### Calculated minimum optical phonon frequency, volume per atom, maximum zone-centre phonon frequency without LO shift and band gap of crystals of four elements

Listed below are the minimum optical phonon frequency, volume per atom, maximum zone-centre phonon frequency without LO shift and band gap of 9 crystals of four elements. All values are calculated, with PBE+D3(BJ) as the method and the unnamed code as the program.

| crystal | min. optical phonon at Γ (cm⁻¹) | volume per atom (Å³) | max. phonon at Γ, no LO shift (cm⁻¹) | band gap (eV) |
|---|---|---|---|---|
| KLiH2O2 (C2) | -168.88 | 12.64 | 3700 | 3.4 |
| Ba2NbAlO6 (Fm-3m) | 134.19 | 12.68 | 751 | 3.1 |
| BiSbN2F2 (C2/c) | 86.03 | 14.94 | 659 | 1.8 |
| GaInTeSe (P-6m2) | 17.65 | 29.76 | 283 | 0.3 |
| GaIn7TeSe7 (P3m1) | 12.40 | 29.37 | 246 | 0.2 |
| ZnPbTeSe (Pmm2) | -74.77 | 29.15 | 205 | 0.0 |
| TiSnSe3S (Pm) | 51.59 | 22.90 | 327 | 0.0 |
| ZrTi2SnTe8 (P2/m) | 37.70 | 28.09 | 237 | 0.0 |
| AgBiSbI (R3m) | 49.75 | 30.20 | 151 | 0.0 |

In general, the higher the maximum zone-centre phonon frequency without LO shift, the larger the band gap, with some exceptions. One departure from the trend concerns TiSnSe3S and GaIn7TeSe7. With a maximum zone-centre phonon frequency without LO shift of 327 cm⁻¹, TiSnSe3S lies above GaIn7TeSe7 at 246 cm⁻¹, but its band gap, 0.0 eV, is smaller than that of GaIn7TeSe7, 0.2 eV. The 4 crystals that contain selenium have a mean band gap of 0.1 eV, compared with 1.7 eV for the others. As is customary, imaginary phonon frequencies are reported in the table as negative numbers. Their occurrence indicates that this form of the structure is not stable.